This section reports calculated outward shift of the neighbours and maximum shift of a host atom for 13 point defects in crystals that contain arsenic. All values come from PBE calculations carried out in GPAW.

```
crystal,crystal structure,defect,mean outward shift of neighbours (Å),max. shift of a host atom (Å)
Al3Ga3SbAs5,Cm,"Sb-on-Al antisite (site 2 of 3), cell of 24 atoms",0.27,1.0
Ga2BAs3,P3m1,"B vacancy, cell of 23 atoms",-0.10,0.8
GaInAs2,R3m,"As vacancy (next to 4 In), cell of 31 atoms",-0.21,0.5
In2AsP,R3m,"P vacancy (site 2 of 2), cell of 31 atoms",-0.12,0.4
InAs,zinc blende,"In vacancy, cell of 31 atoms",-0.30,0.3
BAs,I-4m2,"B-on-As antisite, −0.8% biaxial strain in the (001) plane, cell of 32 atoms",-0.25,0.3
Al2AsP,P-4m2,"Al-on-P antisite, cell of 32 atoms",0.14,0.2
Ga3SbAs2,P3m1,"As-on-Sb antisite (site 2 of 2), cell of 36 atoms",-0.13,0.1
AlGa2As3,Imm2,"As-on-Ga antisite, cell of 30 atoms",0.11,0.1
Al3Ga4As7,Cm,"Al-on-As antisite (site 3 of 7), cell of 42 atoms",0.05,0.1
In6As5P,P3m1,"P-on-As antisite (site 2 of 5), cell of 36 atoms",-0.07,0.1
AlGaIn2As4,Pmm2,"As-on-In antisite, cell of 32 atoms",-0.01,0.0
GaAlAs2,Pmc2_1,"Al-on-Ga antisite, cell of 32 atoms",-0.01,0.0
```

No clear relationship between the maximum shift of a host atom and the outward shift of the neighbours emerges from this table. Of the crystals listed, the Sb-on-Al antisite in Al3Ga3SbAs5 has the largest outward shift of the neighbours, at 0.27 Å, and the In vacancy in InAs the smallest outward shift of the neighbours, at −0.30 Å.